Surface energy and mean nearest-neighbour distance: films that contain caesium

Each of the 11 films that contain caesium in this table has its surface energy and mean nearest-neighbour distance given, calculated with MACE-MPA-0 in MACE 0.3.16.

\begin{tabular}{lrrrr}
\hline
crystal & crystal structure & film & surface energy (J/m²) & mean nearest-neighbour distance (Å) \\
\hline
CsRbI2(11-20) & R-3m & 8.1 Å & 0.20 & 3.743 \\
Cs2CuAgO2(010) & C2/m & 11.8 Å & 0.18 & 2.214 \\
CsRbSnBr6(110) & F-43m & 3.9 Å & 0.09 & 2.879 \\
Cs4TlCl5(110) & I4 & 7.6 Å & 0.23 & 3.318 \\
Cs2TeI6(111) & Fm-3m & 6.7 Å & 0.04 & 3.225 \\
CsKSnCl6(110) & F-43m & 3.7 Å & 0.11 & 2.678 \\
Cs2O(11-20) & R-3m & 10.6 Å & 0.18 & 2.700 \\
Cs2PdC2(11-20) & P-3m1 & 5.7 Å & 0.13 & 2.204 \\
CsMn2P2(101) & I4/mmm & 7.4 Å & 0.81 & 2.517 \\
Cs2IBr(110) & P4/mmm & 12.4 Å & 0.15 & 3.807 \\
Cs2MoCl6(111) & Fm-3m & 6.1 Å & 0.05 & 2.680 \\
\hline
\end{tabular}

The mean nearest-neighbour distance ranges from 2.204 Å for Cs2PdC2(11-20) up to 3.807 Å for Cs2IBr(110). Between the surface energy and the mean nearest-neighbour distance there is no clear pattern here.